Films that contain molybdenum: maximum atomic spin moment and work function

Here are maximum atomic spin moment and work function for 6 films that contain molybdenum. All values come from r2SCAN calculations run in VASP 6.6.1. The structures used here were relaxed with PBE first.

| crystal | crystal structure | film | max. spin moment of an atom (μB) | work function (eV) |
|---|---|---|---|---|
| Cs2Mo(001) | Pnma | 6.3 Å | 3.998 | 1.82 |
| MnNi2Mo(001) | – | 11 Å, Mn at the surface | 4.093 | 3.88 |
| FeMo(110) | – | 9 Å, Fe at the surface | 2.979 | 4.27 |
| NiMoSi(110) | half-Heusler | 4.0 Å | 0.000 | 4.59 |
| CoMoSi(110) | half-Heusler | 9.8 Å | 0.258 | 4.73 |
| MoGeO4(010) | Cmmm | 6.7 Å | 1.516 | 5.50 |

- The maximum atomic spin moment of MnNi2Mo(001) is largest in the table at 4.093 μB, while that of NiMoSi(110) is smallest at 0.000 μB.
- Maximum atomic spin moment and work function tend to move in opposite directions here: where the maximum atomic spin moment is larger, the work function is mostly smaller.
- MoGeO4(010) and NiMoSi(110) don't fit this. The maximum atomic spin moment of MoGeO4(010) is larger (1.516 μB vs. 0.000 μB), but its work function of 5.50 eV is larger than the 4.59 eV of NiMoSi(110).